Calculated maximum zone-centre phonon frequency without LO shift and mean nearest-neighbour distance of crystals that contain barium

15 crystals that contain barium listed. Their maximum zone-centre phonon frequency without LO shift and mean nearest-neighbour distance were calculated with PBE, run in VASP 6.6.1.

| crystal | structure | max. phonon at Γ, no LO shift (cm⁻¹) | mean nearest-neighbour distance (Å) |
|---|---|---|---|
| BaSe | rock salt | 100.45 | 3.34 |
| Ba3CaBr8 | Pm-3m | 126.46 | 3.23 |
| Ba2TeO | R-3m | 212.27 | 3.07 |
| BaLiAs | P-6m2 | 338.96 | 2.92 |
| BaMg2P2 | P-3m1 | 299.70 | 2.77 |
| BaNaAgSnSe4 | C2 | 220.66 | 2.74 |
| BaCaO2 | P4/mmm | 351.38 | 2.65 |
| BaS2 | C2/c | 451.34 | 2.47 |
| Ba2Sn3PbO9 | P4/mmm | 692.65 | 2.25 |
| Ba2YTaO6 | Fm-3m | 795.86 | 2.24 |
| Ba2ZrNbO6 | Fm-3m | 719.96 | 2.23 |
| BaAlSiH | P3m1 | 1242.38 | 2.15 |
| BaSrReSnO6 | P3m1 | 769.68 | 2.11 |
| BaCNClO | P2_1/m | 2211.41 | 1.92 |
| BaSnP2O8 | C2/m | 1128.73 | 1.69 |

Maximum zone-centre phonon frequency without LO shift and mean nearest-neighbour distance tend to move in opposite directions here. There are exceptions. One case that does not fit: BaLiAs against BaNaAgSnSe4. The maximum zone-centre phonon frequency without LO shift of BaLiAs is higher (338.96 cm⁻¹ against 220.66 cm⁻¹). Its mean nearest-neighbour distance is larger (2.92 Å against 2.74 Å). Largest value of mean nearest-neighbour distance is for BaSe (3.34 Å). Smallest is for BaSnP2O8 (1.69 Å).